Using MACE at the MACE-MPA-0 level, we obtain the mean nearest-neighbour distance, transverse speed of sound and Young's modulus for 8 crystals that contain oxygen. The table below summarizes them. Unlike the other columns, the mean atomic mass requires no calculation, since the formula determines it. These calculations leave open whether each of the crystals can actually be made, and some are known only on paper.

| crystal | mean nearest-neighbour distance (Å) | mean atomic mass (u) | transverse speed of sound (km/s) | Young's modulus (GPa) |
|---|---|---|---|---|
| Ti3CuAgP6TeO24 (R3) | 1.6386 | 28.12 | 3.06 | 85.67 |
| KLi3Nb4O12 (R3) | 1.9791 | 31.18 | 2.79 | 88.00 |
| Ti3TaO8 (P2/m) | 1.9650 | 37.71 | 3.82 | 212.67 |
| Sc4O (Pm-3m) | 2.4722 | 39.16 | 3.63 | 112.30 |
| Zn5CuO6 (Cm) | 1.9922 | 40.54 | 2.48 | 92.70 |
| TaAg2AsO6 (R-3) | 2.0127 | 56.76 | 3.13 | 209.31 |
| Ag2O (Pn-3m) | 2.0930 | 77.25 | 0.72 | 10.33 |
| La4BiSbO4 (P4/nmm) | 2.6259 | 95.04 | 2.10 | 79.00 |

On the whole, the transverse speed of sound grows with the Young's modulus, although the trend admits exceptions. Compare Zn5CuO6 with Ti3CuAgP6TeO24. The Young's modulus of Zn5CuO6 is higher (92.70 GPa against 85.67 GPa), while its transverse speed of sound is lower (2.48 km/s against 3.06 km/s). Ti3TaO8 shows the highest transverse speed of sound in the table (3.82 km/s), while Ag2O shows the lowest (0.72 km/s).